The 16 crystals of four elements in the table come with their density and mean nearest-neighbour distance. These are r2SCAN results from VASP 6.6.1. Mean atomic masses were not calculated. They were taken from the formulas.

```
crystal	density (g/cm³)	mean nearest-neighbour distance (Å)	mean atomic mass (u)
ZnHgTeSe (P3m1)	6.76	2.56	118.14
GaIn4Sb4As (R-3m)	6.90	2.92	109.10
GaInTeS (Fmmm)	5.14	2.79	86.05
SrIr2PbO6 (P-6m2)	9.41	2.18	77.53
Hf2Nb3C2N3 (Imm2)	10.29	2.22	70.17
La3TiBi2O9 (Cmmm)	7.48	2.16	68.44
ZnIn2SnP4 (Pmm2)	4.61	2.46	67.20
ZnAg2SnS4 (Ama2)	4.77	2.40	66.01
TaNb3VN5 (R3m)	9.32	2.16	58.06
LaFe2BiO6 (R-3)	6.16	2.02	55.56
HfTi3Al2C2 (P3m1)	5.70	2.33	50.01
Zr2TiVSi4 (Pmm2)	5.03	2.57	49.20
Al6As3P2N (P31m)	3.30	2.20	38.55
Y4HfSi3O14 (R-3m)	5.89	1.91	38.29
Al3InPN3 (Pm)	4.07	1.97	33.60
KNaBeF4 (P6_3)	2.32	1.80	21.01
```

The largest mean nearest-neighbour distance in the table belongs to GaIn4Sb4As, at 2.92 Å. The smallest belongs to KNaBeF4, at 1.80 Å. A higher mean atomic mass mostly goes with a larger mean nearest-neighbour distance here.

SrIr2PbO6 and Zr2TiVSi4 go against this tendency. SrIr2PbO6 has the higher mean atomic mass (77.53 u against 49.20 u), but its mean nearest-neighbour distance is smaller (2.18 Å against 2.57 Å). La3TiBi2O9 and HfTi3Al2C2 are another exception. La3TiBi2O9 has the higher mean atomic mass, with 68.44 u against 50.01 u. Yet its mean nearest-neighbour distance is smaller, with 2.16 Å against 2.33 Å.